### Calculated density and volume per atom of crystals of space group Pa-3 that contain oxygen

For this exercise we took 7 crystals of space group Pa-3 that contain oxygen and calculated their density and volume per atom with PBEsol, using SIESTA. The results are in the table. The mean atomic mass depended only on the formula, so it was not part of the calculated results.

```
crystal  density (g/cm³)  mean atomic mass (u)  volume per atom (Å³)
SnSe2O6             4.42                    41                15.550
PbO2                9.85                    80                13.436
SnO2                7.27                    50                11.468
HfO2               10.35                    70                11.261
TaO2               11.11                    71                10.611
SnS2O6              3.64                    31                14.119
WO2                11.70                    72                10.207
```

Looking down the density column, we found the largest value for WO2 (11.70 g/cm³) and the smallest for SnS2O6 (3.64 g/cm³). The volume per atom and the density tended to move in opposite directions. Crystals whose volume per atom was larger mostly had a density that was lower. Not all crystals followed this. Compared with SnS2O6, SnSe2O6 had a larger volume per atom, 15.550 Å³ against 14.119 Å³, and still a higher density, 4.42 g/cm³ against 3.64 g/cm³. The atoms of SnSe2O6 weighed 41 u on average, while those of SnS2O6 weighed 31 u. This difference in mass was why SnSe2O6 was the denser crystal, even with its larger volume per atom, because density is the mean atomic mass over the volume per atom. The 3 crystals that contain tin had a mean density of 5.11 g/cm³. For the other crystals the mean was 10.75 g/cm³.